**The formation energy, Young's modulus and mean nearest-neighbour distance of crystals of four elements**

Calculations with PBE in VASP supplied the formation energy, Young's modulus and mean nearest-neighbour distance of the 11 crystals of four elements shown in the table.

```
crystal     structure  formation energy (eV/atom)  Young's modulus (GPa)  mean nearest-neighbour distance (Å)
Zr2Rh2BiSb        R3m                       -0.85                 149.71                                2.730
GaInAsP          Pmm2                       -0.28                  86.82                                2.486
YCd4BiO4       P4/mmm                       -1.18                  57.47                                2.351
ZrHfGe2O8        C222                       -2.47                 153.06                                1.951
K2Mg2SbP         P3m1                       -0.39                  21.74                                2.926
YScAlN3          Pmmm                       -1.40                 281.34                                2.195
LiMgOs2O6         R32                       -1.41                 192.08                                1.959
RbScZnN2        P-4m2                       -0.60                  48.86                                2.317
ZrHfTi2S8          P2                       -1.30                  96.43                                2.393
InBAsN           P3m1                       -0.03                 157.08                                1.854
Li2CdSiSe4        I-4                       -0.83                  38.12                                2.422
```

The Young's modulus ranges from 21.74 GPa for K2Mg2SbP to 281.34 GPa for YScAlN3. On the whole, the mean nearest-neighbour distance falls as the Young's modulus rises, though the trend admits exceptions. Take Zr2Rh2BiSb and RbScZnN2. The Young's modulus of Zr2Rh2BiSb is higher, 149.71 GPa against 48.86 GPa, but its mean nearest-neighbour distance, 2.730 Å, is larger than that of RbScZnN2, 2.317 Å.